In this exercise we look at 14 crystals of space group P-43m that contain oxygen. For each one, the Poisson's ratio, shear modulus and lattice parameter a were calculated with PBEsol, using VASP.

```
crystal  Poisson's ratio  shear modulus (GPa)   a (Å)
Be4SO3            0.2231               113.64  4.0918
MgZn3O4           0.3675                40.27  4.5587
Mg3ZnO4           0.3445                44.16  4.5641
Zn3CdO4           0.3913                31.28  4.6838
Mg3CdO4           0.3563                37.13  4.6902
Zn4SO3            0.3605                37.67  4.7546
Be4Se3O           0.2251                65.80  4.8124
Zn4SeO3           0.3657                33.63  4.8235
Zn4TeO3           0.3765                27.53  4.9358
Zr3GeO8           0.3172                97.25  5.0492
Zn4S3O            0.3281                34.88  5.1588
Be4Te3O           0.2520                46.19  5.1762
K4SnO4            0.4556                 3.01  5.5492
Zn4Te3O           0.3686                18.08  5.6923
```

Of all the crystals listed, Be4SO3 has the highest shear modulus, 113.64 GPa, while K4SnO4 has the lowest, 3.01 GPa. In most rows, the Poisson's ratio is lower when the shear modulus is higher. This is a tendency rather than a strict rule. An exception appears with MgZn3O4 and Zn4S3O. Although MgZn3O4 has the higher shear modulus (40.27 GPa against 34.88 GPa), its Poisson's ratio of 0.3675 is higher than the 0.3281 of Zn4S3O. The series Zn4SO3 37.67 GPa, Zn4SeO3 33.63 GPa, Zn4TeO3 27.53 GPa changes only one element, moving down a group, and the shear modulus decreases every time. Splitting the table helps here. The 3 crystals that contain beryllium average 75.21 GPa in shear modulus, while the rest average 36.81 GPa.